## Numerical experiment: change in volume per atom, density of states near the Fermi level, maximum atomic spin moment and distance to the site's neighbours of point defects in crystals that contain iron

In this experiment 12 point defects in crystals that contain iron were calculated with r2SCAN in the unnamed plane-wave code, and their change in volume per atom, density of states near the Fermi level, maximum atomic spin moment and distance to the site's neighbours are set out below.

```
crystal	crystal structure	defect	change in volume (%)	DOS within 0.4 eV of the Fermi level (states/eV per atom)	max. spin moment of an atom (μB)	mean distance to neighbours (Å)
FePd3	Cu3Au type	25% Ni	-0.6	0.82	3.57	2.7253
FeCo2Si	Heusler	Ir-doped, cell of 32 atoms	1.7	0.39	3.16	2.4964
Fe2Ni3Pt3	Pmm2	16.7% Pd	-0.3	0.59	3.41	2.6603
Fe	fcc	Pt-doped, cell of 27 atoms	1.3	0.86	2.97	2.6254
GaFe3	Fm-3m	25% Sn	3.2	0.75	2.72	2.6044
Fe2As	P4/nmm	Ni-doped, cell of 24 atoms	-0.9	0.58	2.95	2.5718
Fe2O3	R-3c	4.17% F	20.1	0.29	4.06	2.1813
Fe11Si5	Pm-3m	20% Sb	10.7	0.63	2.87	2.6099
ThFe2	cubic Laves	25% Hf	-4.1	1.05	2.50	3.0592
FeGe	P2_13	Ga-doped, cell of 32 atoms	0.3	0.60	2.33	2.7153
FeNi	C2	8.33% Co	-0.4	0.68	3.01	2.4975
Fe3CoNi4Pd4	Pmm2	16.7% Mn	0.5	0.58	3.73	2.6109
```

On the whole, the density of states near the Fermi level is higher where the distance to the site's neighbours is larger. The tendency fails for Fe2Ni3Pt3 with 16.7% Pd relative to GaFe3 with 25% Sn: the distance to the site's neighbours is larger for Fe2Ni3Pt3 with 16.7% Pd (2.6603 Å, as against 2.6044 Å), whereas the density of states near the Fermi level is lower (0.59 states/eV per atom, as against 0.75 states/eV per atom). The largest distance to the site's neighbours belongs to ThFe2 with 25% Hf (3.0592 Å) and the smallest to Fe2O3 with 4.17% F (2.1813 Å).